# Comparing aluminium-doped crystals by substitution energy, distance to the site's neighbours and change in volume per atom

Using PBEsol in VASP 6.6.1, we calculated the substitution energy, distance to the site's neighbours and change in volume per atom of 12 aluminium-doped crystals, and the results are collected in the table below.

<table>
<tr><th>crystal</th><th>crystal structure</th><th>defect</th><th>substitution energy (eV)</th><th>mean distance to neighbours (Å)</th><th>change in volume (%)</th></tr>
<tr><td>ZnSnSb2</td><td>I-42d</td><td>Al-doped, cell of 32 atoms</td><td>-0.08</td><td>2.68</td><td>-1.525</td></tr>
<tr><td>Ga4InSb5</td><td>Cm</td><td>Al-doped, cell of 30 atoms</td><td>0.03</td><td>2.67</td><td>0.157</td></tr>
<tr><td>CaSi2</td><td>R-3m</td><td>Al-doped, cell of 24 atoms</td><td>0.45</td><td>2.40</td><td>1.379</td></tr>
<tr><td>Zn3CdSeS3</td><td>P3m1</td><td>Al-doped, +3% biaxial strain in the (0001) plane, cell of 32 atoms</td><td>0.56</td><td>2.34</td><td>0.528</td></tr>
<tr><td>Si</td><td>R-3</td><td>Al-doped, cell of 32 atoms</td><td>0.62</td><td>2.47</td><td>0.334</td></tr>
<tr><td>La3Si2</td><td>P4/mbm</td><td>Al-doped, cell of 30 atoms</td><td>1.01</td><td>2.51</td><td>0.766</td></tr>
<tr><td>Si2N2O</td><td>Cmc2_1</td><td>Al-doped, cell of 30 atoms</td><td>1.87</td><td>1.81</td><td>2.170</td></tr>
<tr><td>YSc5N6</td><td>P2/m</td><td>Al-doped, cell of 24 atoms</td><td>2.27</td><td>2.17</td><td>-1.856</td></tr>
<tr><td>Co2NiSi6</td><td>P-3m1</td><td>Al-doped, cell of 36 atoms</td><td>3.13</td><td>2.49</td><td>2.575</td></tr>
<tr><td>ScRh3B</td><td>Pm-3m</td><td>Al-doped, cell of 35 atoms</td><td>3.23</td><td>2.24</td><td>3.434</td></tr>
<tr><td>LaB6</td><td>Pm-3m</td><td>Al-doped, cell of 28 atoms</td><td>3.80</td><td>2.00</td><td>5.623</td></tr>
<tr><td>CoWSi4</td><td>P4/mmm</td><td>Al-doped, cell of 24 atoms</td><td>3.99</td><td>2.46</td><td>3.558</td></tr>
</table>

- On the whole, crystals with a higher substitution energy also have a larger change in volume per atom, though the rule is not strict.
- The trend is not without exceptions. The substitution energy of Al-doped YSc5N6 is higher than that of Al-doped CaSi2, 2.27 eV compared with 0.45 eV, but the change in volume per atom of Al-doped YSc5N6 is smaller: -1.856 % against 1.379 %.
- The change in volume per atom spans the range from -1.856 % for Al-doped YSc5N6 to 5.623 % for Al-doped LaB6.

All defects considered are neutral. Their energies are given for atoms swapped with the pure elements.